## Elastic constant C11, formation energy, maximum zone-centre phonon frequency without LO shift and density for a set of crystals that contain hafnium

For 11 crystals that contain hafnium we tabulate the elastic constant C11, formation energy, maximum zone-centre phonon frequency without LO shift and density. These are computed results, obtained with PET-OMAD-S using UPET.

| crystal | C11 (GPa) | formation energy (eV/atom) | max. phonon at Γ, no LO shift (cm⁻¹) | density (g/cm³) |
|---|---|---|---|---|
| HfSiC2 (P-4m2) | 335.6 | 0.010 | 764.6 | 7.408 |
| ZrHf3Mo8 (R3m) | 244.5 | −0.151 | 327.1 | 10.957 |
| Hf2Rh (I4/mcm) | 169.9 | −0.574 | 210.8 | 13.538 |
| HfTa4WC6 (P3m1) | 505.4 | −0.617 | 707.0 | 14.562 |
| Hf3Ge3N8 (R3) | 194.5 | −0.778 | 825.4 | 7.774 |
| HfTa3C4 (I4/mmm) | 631.4 | −0.797 | 661.7 | 14.255 |
| HfTaCN (P4/mmm) | 488.6 | −1.276 | 606.5 | 14.315 |
| Hf6NbC4N3 (R3m) | 449.5 | −1.328 | 680.3 | 12.655 |
| Hf2VCN2 (P3m1) | 447.6 | −1.421 | 642.4 | 11.650 |
| Hf3CN2 (P6_322) | 443.1 | −1.557 | 690.7 | 13.636 |
| Hf3CN2 (I4/mmm) | 466.7 | −1.686 | 600.2 | 13.670 |

Of the crystals listed, HfTa3C4 has the highest elastic constant C11 (631.4 GPa) and Hf2Rh the lowest (169.9 GPa). The elastic constant C11 and the density tend to rise together: a higher elastic constant C11 mostly goes with a higher density.

The trend does not hold for HfSiC2 and Hf2Rh. Although the elastic constant C11 of HfSiC2 is higher (335.6 GPa against 169.9 GPa), its density of 7.408 g/cm³ is lower than the 13.538 g/cm³ of Hf2Rh. Compare also Hf6NbC4N3 with Hf3CN2 (P6_322). Of the two, Hf6NbC4N3 has the higher elastic constant C11, 449.5 GPa as opposed to 443.1 GPa, and yet the lower density, 12.655 g/cm³ as opposed to 13.636 g/cm³. The 8 crystals that contain carbon have a mean elastic constant C11 of 471.0 GPa, the others a mean of 203.0 GPa.

Some of these crystals exist only on paper, and calculations of this kind do not show whether all of them can be made.